**A look at maximum zone-centre phonon frequency without LO shift and volume per atom in crystals of three elements**

For 14 crystals of three elements, the maximum zone-centre phonon frequency without LO shift and volume per atom listed here come from calculations with PET-OMat-S, carried out in UPET. The mean atomic mass does not come from the calculations at all but simply from the composition in the formula.

\begin{tabular}{lrrr}
\hline
crystal & mean atomic mass (u) & max. phonon at Γ, no LO shift (cm⁻¹) & volume per atom (Å³) \\
\hline
SrIn2Si2 (P4mm) & 74.69 & 284 & 30.51 \\
Zn5Te4S (R3m) & 86.94 & 288 & 27.64 \\
Cd6PbS7 (R3m) & 79.01 & 286 & 27.38 \\
In2AsN (R3m) & 79.64 & 449 & 22.31 \\
LiMnSb2 (P4/nmm) & 76.35 & 220 & 21.30 \\
SnClF (P4/nmm) & 57.72 & 275 & 20.28 \\
InNiAg (P6\_3/mmc) & 93.79 & 197 & 16.91 \\
B6Sb5N (P3m1) & 57.31 & 916 & 16.61 \\
MoTe2O9 (P-3m1) & 41.26 & 930 & 13.89 \\
Co2NiAg (P4mm) & 71.11 & 251 & 12.57 \\
Fe4CoNi (Pm) & 56.83 & 298 & 11.44 \\
TaNb3N4 (C2/m) & 64.46 & 600 & 11.04 \\
NbAlO4 (P-4m2) & 30.65 & 707 & 10.25 \\
HfCr4C5 (R-3m) & 44.65 & 668 & 9.25 \\
\hline
\end{tabular}

There is a general trend linking the two properties. Crystals whose maximum zone-centre phonon frequency without LO shift is higher mostly have a mean atomic mass that is lower. In2AsN and SnClF go against the tendency: In2AsN has the higher maximum zone-centre phonon frequency without LO shift of the two (449 cm⁻¹ against 275 cm⁻¹), while its mean atomic mass is higher (79.64 u against 57.72 u). Among the 3 entries that contain nickel, the mean maximum zone-centre phonon frequency without LO shift is 249 cm⁻¹, while for the others it is 511 cm⁻¹. The maximum zone-centre phonon frequency without LO shift spans a range from 197 cm⁻¹ for InNiAg up to 930 cm⁻¹ for MoTe2O9.